The rows hold 9 crystals of space group P6_3/mmc. Their densities are calculated values, obtained with PBEsol+D3 in SIESTA. The mean atomic mass is not a calculated result. It follows from the formula.

```
crystal  density (g/cm³)  mean atomic mass (u)
Na2CO3               2.5                 17.66
InTe                 5.8                121.21
Li2S                 1.7                 15.31
Ag2CO3               5.8                 45.96
AlAuO2               9.7                 63.99
NaAgCO3              4.4                 31.81
AlCuO2               5.2                 30.63
GaAgO2               7.3                 52.40
AlAgO2               6.4                 41.71
```

- Crystals with a higher mean atomic mass tend to have a higher density.
- InTe and GaAgO2 go against this. InTe has the higher mean atomic mass (121.21 u against 52.40 u) but the lower density (5.8 g/cm³ against 7.3 g/cm³).
- Why is InTe the less dense one? Its atoms occupy more volume, 34.849 Å³ against 11.881 Å³ for GaAgO2. That outweighs their greater mass, since density is mass over volume.
- The mean density is 7.1 g/cm³ for the 3 crystals that contain aluminium, and 4.6 g/cm³ for the rest.
- Going down a group gives AlCuO2 5.2 g/cm³, AlAgO2 6.4 g/cm³, AlAuO2 9.7 g/cm³. The density goes up every time.
- At the top for density stands AlAuO2, with 9.7 g/cm³. At the bottom stands Li2S, with 1.7 g/cm³.